Crystals of space group I4_1/amd: calculated volume per atom, birefringence, refractive index and static permittivity

This table gives the volume per atom, birefringence, refractive index and static permittivity of 9 crystals of space group I4_1/amd. Every value was computed with r2SCAN+D3(BJ) using the unnamed code.

| crystal | volume per atom (Å³) | birefringence, extraordinary less ordinary index | long-wavelength refractive index | static relative permittivity |
|---|---|---|---|---|
| ThSiO4 | 13.393 | 0.0560 | 1.9 | 12.28 |
| HfSiO4 | 10.712 | 0.0515 | 1.9 | 11.48 |
| ThGeO4 | 14.303 | 0.0747 | 1.9 | 13.44 |
| ZrSiO4 | 10.874 | 0.0498 | 2.0 | 12.18 |
| HfGeO4 | 11.535 | 0.1025 | 2.0 | 13.43 |
| BSbO4 | 8.915 | -0.0212 | 2.0 | 11.65 |
| PaYO4 | 12.769 | 0.0485 | 2.2 | 21.62 |
| NbBO4 | 8.819 | -0.0161 | 2.3 | 16.52 |
| HfSiS4 | 20.590 | 0.2321 | 2.8 | 13.57 |

Birefringence and volume per atom tend to rise together here: where the birefringence is higher, the volume per atom is usually larger too. HfSiO4 and PaYO4 run against this tendency: HfSiO4 has the higher birefringence of the two (0.0515 against 0.0485), yet its volume per atom is smaller (10.712 Å³ against 12.769 Å³). The comparison of HfGeO4 with ThSiO4 runs against the tendency too: birefringence is 0.1025 for HfGeO4 and 0.0560 for ThSiO4, so HfGeO4 has the higher birefringence, but volume per atom is 11.535 Å³ for HfGeO4 and 13.393 Å³ for ThSiO4, which makes it smaller for HfGeO4. HfSiS4 has the largest volume per atom in the table, at 20.590 Å³, and NbBO4 the smallest, at 8.819 Å³.